For 11 crystals that contain oxygen I computed the Debye temperature, Young's modulus and band gap with r2SCAN in the unnamed code, and the results are collected in the table below.

| crystal | structure | elastic Debye temperature (K) | Young's modulus (GPa) | band gap (eV) |
|---|---|---|---|---|
| ZrTiPb2O6 | Cm | 316 | 107.66 | 3.21 |
| AlFeAu2O4 | R-3m | 375 | 167.23 | 0.00 |
| ZnSnO3 | C2/m | 412 | 135.83 | 1.50 |
| SnO2 | I4_1/amd | 422 | 149.76 | 2.33 |
| MgCo2O4 | Pmmn | 520 | 151.14 | 1.45 |
| Sr2ZrTiO6 | Amm2 | 525 | 184.89 | 3.24 |
| MgZnGe4O10 | Amm2 | 577 | 202.46 | 2.63 |
| Mg2TaO3 | P-3m1 | 613 | 310.70 | 0.00 |
| Li8TiO6 | P6_3cm | 741 | 129.62 | 4.63 |
| Ti2CO | R-3m | 817 | 363.30 | 0.00 |
| VO | Pm-3m | 840 | 419.83 | 0.00 |

As a rough rule in this table, the Young's modulus is lower for crystals whose band gap is larger, although not every pair follows it. One pair that goes against the trend is Sr2ZrTiO6 and ZnSnO3. The band gap is 3.24 eV for Sr2ZrTiO6 and 1.50 eV for ZnSnO3, while the Young's modulus is 184.89 GPa and 135.83 GPa, so the Young's modulus of Sr2ZrTiO6 is higher despite its larger band gap. Averaged over the 4 entries that contain titanium, the band gap is 2.77 eV, while the remaining crystals average 1.13 eV.